### Crystals of space group P2_1/m and their computed density and volume per atom

The density and volume per atom shown in the table for 15 crystals of space group P2_1/m are not measured but computed, using PBE as implemented in VASP 6.6.1. While the other values are calculated, the mean atomic mass simply follows from the chemical formula of each crystal.

```
crystal  density (g/cm³)  volume per atom (Å³)  mean atomic mass (u)
Bi                  9.53                  36.4                208.98
Cu2Mo               9.01                  13.7                 74.35
PtICl               7.02                  28.2                119.14
InSb                6.84                  28.7                118.29
Sb                  6.73                  30.1                121.76
Sc3W                6.37                  20.8                 79.68
Ga                  6.02                  19.2                 69.72
Ge                  5.97                  20.2                 72.63
LiSm                4.85                  26.9                 78.65
RbPd                4.46                  35.7                 95.94
ScS                 3.59                  17.8                 38.51
Si                  2.87                  16.3                 28.09
Mg4S                1.91                  22.5                 25.86
Mg                  1.74                  23.2                 24.30
LiBe                1.08                  12.3                  7.98
```

If we order the crystals by mean atomic mass, we see that those with a higher mean atomic mass mostly also have a larger volume per atom, though not in every case. A counterexample is provided by Cu2Mo, whose mean atomic mass of 74.35 u is higher than the 24.30 u of Mg, while its volume per atom (13.7 Å³) is nevertheless smaller than the 23.2 Å³ of Mg.